## Degree of spin polarisation near the Fermi level, maximum atomic spin moment and density of states near the Fermi level of crystals of three elements: calculated values

I ran PBEsol calculations in Elk 10.4.9 for 10 crystals of three elements, and the table gives their degree of spin polarisation near the Fermi level, maximum atomic spin moment and density of states near the Fermi level. The geometries come from a prior relaxation carried out with PBE.

| crystal | degree of spin polarisation (%) | max. spin moment of an atom (μB) | DOS within 0.2 eV of the Fermi level (states/eV per atom) |
|---|---|---|---|
| Mg2MnIn (Heusler) | 46.3 | 3.7 | 0.6 |
| GdAlCu (P6_3/mmc) | 3.4 | 7.0 | 0.9 |
| MnInNi2 (Heusler) | 34.1 | 3.6 | 0.7 |
| MnNiBi2 (P-3m1) | 29.8 | 3.7 | 0.7 |
| LaFeO3 (cubic perovskite) | 55.6 | 2.6 | 0.5 |
| VNiSi (half-Heusler) | 81.5 | 0.7 | 1.4 |
| InFeO3 (cubic perovskite) | 48.0 | 2.6 | 0.5 |
| MnPtSb (half-Heusler) | 66.8 | 3.9 | 0.3 |
| DyPdBi (half-Heusler) | 92.0 | 4.7 | 2.9 |
| NiMoSi (half-Heusler) | 21.6 | 0.8 | 1.0 |

Of the crystals in the table, GdAlCu has the largest maximum atomic spin moment, at 7.0 μB, and VNiSi has the smallest maximum atomic spin moment, at 0.7 μB. Across the table, the maximum atomic spin moment and the degree of spin polarisation near the Fermi level vary without a clear pattern between them.